Mean nearest-neighbour distance and density for a set of crystals of space group Imm2

Calculations with PBE+D3 in CP2K were carried out for 7 crystals of space group Imm2, and the resulting mean nearest-neighbour distance and density are collected in the table. Unlike the other columns, the mean atomic mass is taken from the formula rather than from the calculations.

```json
[
  {"crystal": "Ga3Sb2As", "mean nearest-neighbour distance (Å)": 2.55, "mean atomic mass (u)": 87.94, "density (g/cm³)": 5.31},
  {"crystal": "Al2Ga3Sb3N2", "mean nearest-neighbour distance (Å)": 2.18, "mean atomic mass (u)": 65.64, "density (g/cm³)": 5.26},
  {"crystal": "MgZn2Te3", "mean nearest-neighbour distance (Å)": 2.67, "mean atomic mass (u)": 89.64, "density (g/cm³)": 4.93},
  {"crystal": "Al2Ga3Sb3As2", "mean nearest-neighbour distance (Å)": 2.54, "mean atomic mass (u)": 77.83, "density (g/cm³)": 4.77},
  {"crystal": "Al2Ga3Sb3P2", "mean nearest-neighbour distance (Å)": 2.48, "mean atomic mass (u)": 69.04, "density (g/cm³)": 4.45},
  {"crystal": "Si3GeC2", "mean nearest-neighbour distance (Å)": 1.99, "mean atomic mass (u)": 30.15, "density (g/cm³)": 3.80},
  {"crystal": "MgSiO3", "mean nearest-neighbour distance (Å)": 1.83, "mean atomic mass (u)": 20.08, "density (g/cm³)": 3.77}
]
```

Of all entries, MgZn2Te3 has the largest mean nearest-neighbour distance, at 2.67 Å, while MgSiO3 has the smallest mean nearest-neighbour distance, at 1.83 Å. Mean atomic mass and mean nearest-neighbour distance give one and the same ordering of all crystals listed.